Crystals that contain copper: minimum direct gaps

This table holds calculated minimum direct gaps for 8 crystals that contain copper. The calculations used LDA and were run in GPAW 26.7.0. Structures were taken from an earlier relaxation with PBE. The mean atomic mass needs no calculation. It is fixed by the formula.

```
crystal             minimum direct gap (eV)  mean atomic mass (u)
Sc2AlCu3O6 (C2/m)                     2.268                 33.63
SrCu2O2 (I4_1/amd)                    1.746                 49.34
CaCu2O2 (I4_1/amd)                    1.581                 39.83
Al2Cu2TeSe3 (C2)                      0.667                 68.20
InCuO2 (R-3m)                         0.527                 52.59
GaInCu2O4 (Pnnm)                      0.449                 46.95
CuCl (wurtzite)                       0.420                 49.50
AlGaCu2Te4 (I-4)                      0.388                 91.77
```

The largest minimum direct gap is found for Sc2AlCu3O6, with 2.268 eV. The smallest is found for AlGaCu2Te4, with 0.388 eV. Where the minimum direct gap is larger, the mean atomic mass is mostly lower. An exception: Al2Cu2TeSe3 has a larger minimum direct gap than GaInCu2O4 (0.667 eV against 0.449 eV), yet its mean atomic mass of 68.20 u is higher than the 46.95 u of GaInCu2O4.